## Calculated formation energies for crystals that contain tellurium

This page collects the calculated formation energies of 11 crystals that contain tellurium, obtained with PBE in GPAW 26.7.0. The mean atomic mass is not a calculated result but follows from the formula.

| crystal | structure | formation energy (eV/atom) | mean atomic mass (u) |
|---|---|---|---|
| Zr2HfSnTe8 | P2/m | -0.654 | 125.04 |
| Cu2Au2TeSe | Amm2 | 0.029 | 121.27 |
| Cd8Te3Se3S2 | Pm | -0.548 | 98.94 |
| Bi5Sb3Te3Se3 | Cm | -0.165 | 144.99 |
| TlFe3Te3 | P6_3/m | -0.128 | 107.82 |
| GeBi2Te4 | I-4m2 | -0.059 | 143.00 |
| CrNiTe2 | R3m | 0.049 | 91.47 |
| Ge4TeS3 | Pm-3m | -0.104 | 64.29 |
| InSbTe2Se | Pm | -0.247 | 114.15 |
| NaGaTeSe | P4/mmm | -0.353 | 74.82 |
| Na2SnTeO6 | R-3 | -1.445 | 38.83 |

Of all entries, CrNiTe2 has the highest formation energy (0.049 eV/atom) and Na2SnTeO6 the lowest formation energy (-1.445 eV/atom). No clear trend connects formation energy with mean atomic mass in this table.